Calculated values of the volume per atom, density of states near the Fermi level and density are reported for 14 crystals that contain gallium. The unnamed code was used throughout, with r2SCAN+SOC as the method.

| crystal | structure | volume per atom (Å³) | DOS within 0.2 eV of the Fermi level (states/eV per atom) | density (g/cm³) |
|---|---|---|---|---|
| Ga2CuIr | P4/mmm | 13.551 | 0.346 | 12.1 |
| Th2Ga | I4/mcm | 27.681 | 0.882 | 10.7 |
| GaMo2C | P6_3/mmc | 13.235 | 0.538 | 8.6 |
| MgGa3Pt | I4mm | 17.638 | 0.317 | 8.1 |
| GaSb | rock salt | 23.681 | 0.480 | 6.7 |
| AlGaBi2 | P3m1 | 32.333 | 0.061 | 6.6 |
| Zr2GaC | P6_3/mmc | 17.009 | 0.320 | 6.4 |
| LaGa2 | P6/mmm | 23.910 | 0.461 | 6.4 |
| AlGa3Bi3P | Pmm2 | 28.858 | 0.069 | 6.4 |
| BaGa3Cu | I4mm | 21.267 | 0.390 | 6.4 |
| Ti2GaN | P6_3/mmc | 12.886 | 0.400 | 5.8 |
| Ga3BAs3N | Cm | 17.588 | 0.053 | 5.4 |
| Sc2GaC | P6_3/mmc | 17.248 | 0.572 | 4.1 |
| CaLiGa | P-6m2 | 23.290 | 0.740 | 2.8 |

No clear relation between the volume per atom and the density of states near the Fermi level is apparent in this table. Of all entries, AlGaBi2 shows the largest volume per atom (32.333 Å³) and Ti2GaN the smallest (12.886 Å³). The mean volume per atom amounts to 15.831 Å³ for the 3 crystals that contain carbon and to 22.062 Å³ for the others.